# Change in volume per atom and distance to the site's neighbours calculated for point defects in crystals that contain zirconium

For 9 point defects in crystals that contain zirconium, the change in volume per atom and distance to the site's neighbours were obtained from PET-MAD-S 1.6 calculations in UPET 0.3.1 and are collected in the following table.

| crystal | crystal structure | defect | change in volume (%) | mean distance to neighbours (Å) |
|---|---|---|---|---|
| ZrHf5 | P-6m2 | W-doped, cell of 24 atoms | −1.8 | 3.1252 |
| Zr2Hf2C3 | R3m | 16.7% Cl | 6.7 | 2.9236 |
| ZrTiSi2 | Pmc2_1 | 12.5% Hf | −0.3 | 2.7144 |
| ZrN | NiAs type | 12.5% P | 6.8 | 2.4604 |
| Zr2W2C3 | R3m | P-doped, cell of 28 atoms | 3.1 | 2.4363 |
| Zr3NbC4 | R-3m | Sn-doped, cell of 32 atoms | 1.1 | 2.3429 |
| Zr2HfN3 | P-3m1 | 16.7% C | 1.5 | 2.2894 |
| ZrTi3N4 | Cmmm | 6.25% O | 0.2 | 2.2698 |
| Zr2CS | P6_3/mmc | Ti-doped, cell of 32 atoms | −1.2 | 2.2229 |

The smallest change in volume per atom is obtained for W-doped ZrHf5, with −1.8 %, and the largest for ZrN with 12.5% P, with 6.8 %. When the change in volume per atom is compared with the distance to the site's neighbours, no clear pattern emerges. A similar distance to the site's neighbours does not imply a similar change in volume per atom, as shown by ZrN with 12.5% P (2.4604 Å, 6.8 %) and P-doped Zr2W2C3 (2.4363 Å, 3.1 %).